Calculated values only: band gap, volume per atom and density of 10 crystals of 5 elements, obtained with VASP at the PBEsol level. Mean atomic masses come from the formulas, not from the calculations.

```
crystal	structure	band gap (eV)	volume per atom (Å³)	mean atomic mass (u)	density (g/cm³)
InTlPt10AsP	Pmm2	0.000	16.0	169.71	17.60
Hf3Ru3BiAsP	P-6	0.000	16.7	128.17	12.78
AlInCuAuTe4	I-4	0.173	29.6	114.09	6.40
NiPdIr2Si2Ge2	Pm	0.000	14.4	93.87	10.82
Al4In4Sb3AsP4	Cm	0.000	26.4	70.71	4.45
Sr3ZrHfSnO9	Amm2	3.916	13.8	53.02	6.40
In4B4As3PN4	P3m1	0.000	14.5	50.89	5.82
ScAlGaInS6	Cm	1.370	21.3	44.88	3.51
GaCuSiSnO6	R3	0.000	10.2	37.61	6.13
BaLi2MgAs2O8	P-3	3.809	12.1	32.38	4.46
```

Sorting by density puts the crystals roughly, but not strictly, in order of rising mean atomic mass. Compare GaCuSiSnO6 with Al4In4Sb3AsP4. The density of GaCuSiSnO6 is 6.13 g/cm³, that of Al4In4Sb3AsP4 4.45 g/cm³, and yet the mean atomic mass of GaCuSiSnO6 (37.61 u) is lower than that of Al4In4Sb3AsP4 (70.71 u). Al4In4Sb3AsP4 is less dense than GaCuSiSnO6 although its atoms are heavier. They take up more room: 26.4 Å³ per atom against 10.2 Å³. Since density is mean atomic mass over volume per atom, that accounts for it. Averaged over the 3 crystals that contain aluminium, the density is 4.79 g/cm³, against 9.14 g/cm³ for the rest.